Table of defect formation energy and maximum atomic spin moment for indium vacancies

The table below lists the defect formation energy and maximum atomic spin moment of 8 indium vacancies, calculated with PBEsol in the unnamed code.

| crystal | crystal structure | defect | defect formation energy (eV) | max. spin moment of an atom (μB) |
|---|---|---|---|---|
| AlGaInP3 | C2 | In vacancy (site 2 of 2), cell of 35 atoms | 3.2 | 0.17 |
| ZnIn2Se4 | I-4 | In vacancy (site 2 of 2), −1% biaxial strain in the (001) plane, cell of 34 atoms | 3.3 | 0.12 |
| ScInCS | P3m1 | In vacancy, cell of 35 atoms | 4.0 | 0.12 |
| GaInCu2O4 | Pmma | In vacancy, cell of 31 atoms | 5.6 | 0.25 |
| Al2GaInN4 | P-42m | In vacancy, cell of 63 atoms | 6.0 | 0.45 |
| In2CuO4 | spinel | In vacancy, cell of 27 atoms | 6.1 | 0.76 |
| GaIn3O6 | R3 | In vacancy (site 1 of 3), cell of 39 atoms | 8.7 | 0.36 |
| GaInO3 | Cm | In vacancy (6-fold site), cell of 29 atoms | 8.7 | 0.50 |

The In vacancy in Al2GaInN4 and the In vacancy in In2CuO4 have nearly the same defect formation energy (6.0 eV and 6.1 eV), but their maximum atomic spin moment differs clearly: 0.45 μB against 0.76 μB. Crystals with a higher defect formation energy tend to have a larger maximum atomic spin moment as well.

One exception is the In vacancy in ScInCS, whose defect formation energy of 4.0 eV is higher than the 3.2 eV of the In vacancy in AlGaInP3, whilst its maximum atomic spin moment, 0.12 μB, is smaller than 0.17 μB. If you split the table into the 4 crystals that contain oxygen and the rest, the mean defect formation energy is 7.3 eV for the first group and 4.1 eV for the second. Each defect is neutral. Atoms added or removed are exchanged with the pure elements, and the energies are given on that basis.